Calculated band gap and electron affinity for single layers

The table below lists the band gap and electron affinity of 15 single layers. All values were calculated with PBE in VASP 6.6.1.

```
crystal     band gap (eV)  electron affinity (eV)
SnBi2Te4            0.764                   4.401
Mo3Te2Se4           1.304                   3.776
YBiI6               3.016                   3.602
YGeSbSe4            1.246                   4.550
Ge6TeS5             1.225                   3.343
HgSnBr6             1.865                   5.197
NiCl2               1.167                   5.481
PbO2                1.254                   6.841
AlB2N3              3.805                   1.622
Al3BN4              2.946                   2.402
GaCuBr4             0.442                   4.741
CaMgH4O4            3.441                   1.254
CdSn2PbCl8          2.781                   4.081
MnPO3               1.407                   5.320
CaMgCl4             5.497                   2.699
```

Of the crystals in the table, PbO2 has the largest electron affinity, at 6.841 eV, and CaMgH4O4 has the smallest electron affinity, at 1.254 eV. As a rough trend, the band gap is smaller for crystals whose electron affinity is larger. An exception is HgSnBr6: its electron affinity is larger than that of Ge6TeS5 (5.197 eV against 3.343 eV), yet its band gap is larger (1.865 eV against 1.225 eV).